## Calculated density and mean nearest-neighbour distance of crystals that contain germanium

We calculated the density and mean nearest-neighbour distance of 12 crystals that contain germanium with PBE+D3(BJ) in VASP 6.6.1. The results are collected in the table below. The mean atomic mass follows from the chemical formula alone, so it is not a calculated result.

```
crystal,density (g/cm³),mean atomic mass (u),mean nearest-neighbour distance (Å)
GaTlGe2Te2 (R3m),6.32,112.43,2.6138
VGeSe4 (P-3m1),5.90,73.24,2.5264
Zn2SiGeN4 (Pc),5.44,35.94,1.8518
Ge2Se3S (P3m1),5.32,69.04,2.5268
GeSn3Se3S5 (Pm),5.02,68.83,2.5605
GeSnSeS3 (P3m1),4.70,61.08,2.5340
CdGeCl2O2 (Pmm2),4.55,47.99,2.1372
GeSnS4 (P2/m),4.23,53.26,2.4626
Ti2GeO2 (I-4m2),4.14,40.07,1.9810
CdGeS2 (I4/mcm),4.13,62.29,2.4412
SiGeO4 (C2),2.91,27.45,1.6915
SiGeP2Cl2 (Pmm2),2.74,38.93,2.2684
```

Of all crystals in the table, GaTlGe2Te2 has the highest density and SiGeP2Cl2 the lowest. Crystals with a higher density mostly have a higher mean atomic mass as well. This is a tendency, not a strict rule. The tendency does not hold for Zn2SiGeN4 and CdGeS2. For Zn2SiGeN4, the density is 5.44 g/cm³ and the mean atomic mass is 35.94 u. For CdGeS2, they are 4.13 g/cm³ and 62.29 u. So Zn2SiGeN4 has the higher density but the lower mean atomic mass. Why is CdGeS2 less dense than Zn2SiGeN4? Its atoms take up more room, with a volume per atom of 25.0 Å³ compared with 11.0 Å³. Since density is the mean atomic mass divided by the volume per atom, this outweighs the heavier atoms of CdGeS2. The mean density is 3.70 g/cm³ for the 3 crystals that contain silicon and 4.92 g/cm³ for the crystals that do not.